The table below lists the density, band gap and volume per atom of 11 crystals that contain antimony, all calculated with r2SCAN+rVV10 in VASP.

| crystal | structure | density (g/cm³) | band gap (eV) | volume per atom (Å³) |
|---|---|---|---|---|
| GeSnSb2Te5 | R3m | 6.2 | 0.0 | 31.8 |
| AlIn2SbAs2 | Imm2 | 5.2 | 0.4 | 28.4 |
| GeBi2Sb2S7 | P3m1 | 5.5 | 0.7 | 24.2 |
| Bi3SbTe2Se2S2 | Cm | 6.8 | 0.3 | 29.8 |
| BSbN2 | P-62m | 5.5 | 0.0 | 12.1 |
| Bi3SbTeSe3S2 | Cm | 6.8 | 0.5 | 28.6 |
| PbSb2Te4 | R-3m | 6.8 | 0.5 | 33.3 |
| ScSbSe3 | R3m | 5.2 | 1.1 | 25.5 |
| AlSbAsP | R3m | 4.3 | 0.0 | 24.4 |
| AlB5Sb2N4 | P3m1 | 4.3 | 0.0 | 12.3 |
| Al3SbAs2 | P3m1 | 3.9 | 1.0 | 24.8 |

As far as this table goes, the band gap and the volume per atom are not related in any obvious way.

Whether all of these crystals can be made is not something these calculations reveal. Some of them exist only on paper.